Calculated values: band gap, density and volume per atom of crystals of three elements

Calculations with vdW-DF-cx in SIESTA supplied the band gap, density and volume per atom of the 10 crystals of three elements shown in the table.

```
crystal   structure  band gap (eV)  density (g/cm³)  volume per atom (Å³)
CsRbCl2       P-3m1           5.13            3.155                 38.06
Sc3GaN4       P-6m2           1.22            4.211                 12.85
Rb5NaSe3      P-62m           1.11            3.289                 38.55
Mg3Cd2O5     I4/mmm           0.86            5.504                 11.40
WMoTe4        P-3m1           0.73            8.610                 25.40
HgZnTe2        R-3m           0.00            8.439                 25.64
CoAuSn8        C222           0.00            8.315                 24.08
ZrTiC2        P-3m1           0.00            5.908                 11.46
Hf2Al3Au       R-3m           0.00           10.164                 17.29
Cd2TeSe      P4/nmm           0.00            7.074                 25.32
```

On the whole, the band gap falls as the density rises, though the trend admits exceptions. One departure from the trend concerns WMoTe4 and ZrTiC2. The density is 8.610 g/cm³ for WMoTe4 and 5.908 g/cm³ for ZrTiC2, while the band gap is 0.73 eV and 0.00 eV respectively, so the band gap of WMoTe4 is larger.